### Calculated energy above the bulk and electron affinity for sheets that contain selenium

The values in the following table, the energy above the bulk and electron affinity of 15 sheets that contain selenium, were obtained from PBE+D3(BJ) calculations in GPAW.

| crystal | form | energy above the bulk (J/m²) | electron affinity (eV) |
|---|---|---|---|
| GeSnSe4 | 4 layers | 0.39 | 5.642 |
| Zr3Se2S4 | 2 layers | 0.43 | 5.328 |
| Hf4Se3S5 | 2 layers | 0.45 | 5.219 |
| Sn3Se2S4 | single layer | 0.32 | 5.170 |
| ZrHf2Se3S3 | 2 layers | 0.43 | 5.167 |
| Hf3SeS5 | 2 layers | 0.41 | 5.156 |
| Bi4Se5S | single layer | 0.40 | 4.994 |
| Y2Se3 | 3 layers | 0.34 | 4.738 |
| Bi2Sb4Te3Se6 | 2 layers | 0.41 | 4.706 |
| SrSbSe3 | single layer | 0.26 | 4.643 |
| ScSbTe2Se | 2 layers | 0.44 | 4.624 |
| Bi5SbTe8Se | 2 layers | 0.45 | 4.493 |
| In8Te2Se5S | single layer | 0.30 | 4.306 |
| NaSbTeSe | single layer | 0.54 | 4.213 |
| Ga3SeS2 | 3 layers | 0.30 | 4.049 |

In this table, the energy above the bulk and the electron affinity show no clear relation to each other. The 5 crystals that contain tellurium have a mean electron affinity of 4.468 eV, against 5.011 eV for the others.